**A table of outward shift of the neighbours, maximum gap near the Fermi level, defect formation energy and maximum shift of a host atom for point defects in crystals that contain scandium**

Here we compare 9 point defects in crystals that contain scandium by their outward shift of the neighbours, maximum gap near the Fermi level, defect formation energy and maximum shift of a host atom. Every value comes from a PBE calculation in Quantum ESPRESSO 7.5.

| crystal | crystal structure | defect | mean outward shift of neighbours (Å) | max. gap near the Fermi level (eV) | defect formation energy (eV) | max. shift of a host atom (Å) |
|---|---|---|---|---|---|---|
| ScN | rock salt | Sc vacancy, cell of 53 atoms | 0.14 | 0.260 | 9.089 | 0.139 |
| YSc2In2N5 | R3m | N vacancy (next to 6 Sc), cell of 29 atoms | 0.12 | 0.629 | 3.363 | 0.125 |
| YSc4N5 | Immm | N vacancy (site 2 of 3), cell of 29 atoms | 0.09 | 0.522 | 3.241 | 0.124 |
| ScAlN2 | P3m1 | Sc vacancy, cell of 35 atoms | 0.04 | 2.309 | 9.623 | 0.248 |
| ScAl5N6 | R3 | N vacancy (site 2 of 4), cell of 23 atoms | -0.03 | 1.365 | 4.755 | 0.124 |
| Sc3In2N5 | C2/m | Sc-on-In antisite, cell of 30 atoms | -0.05 | 1.110 | -4.503 | 0.088 |
| YSc2InN4 | C2/m | Sc-on-Y antisite, cell of 32 atoms | -0.08 | 0.986 | -0.376 | 0.083 |
| Sc2AlGaO6 | R3 | Al-on-Sc antisite (site 1 of 2), cell of 40 atoms | -0.12 | 4.266 | 1.685 | 0.152 |
| ScAlGa2O6 | Cm | O vacancy (next to 1 Ga), cell of 29 atoms | -0.43 | 2.226 | 4.489 | 0.476 |

The table shows an opposing tendency: a larger outward shift of the neighbours usually goes with a smaller maximum gap near the Fermi level. Compare the Sc vacancy in ScAlN2 with the Sc-on-Y antisite in YSc2InN4. The outward shift of the neighbours is larger for the Sc vacancy in ScAlN2, 0.04 Å against -0.08 Å, and still the maximum gap near the Fermi level of the Sc vacancy in ScAlN2 is larger: 2.309 eV against 0.986 eV.

Among the crystals, 4 contain aluminium. Their mean maximum gap near the Fermi level is 2.542 eV, against 0.701 eV for all the others. Between the Sc vacancy in ScN, at 0.260 eV, and the Al-on-Sc antisite in Sc2AlGaO6, at 4.266 eV, lie the maximum gaps near the Fermi level of all the other crystals. These are neutral defects, with energies given for atoms exchanged with the pure elements.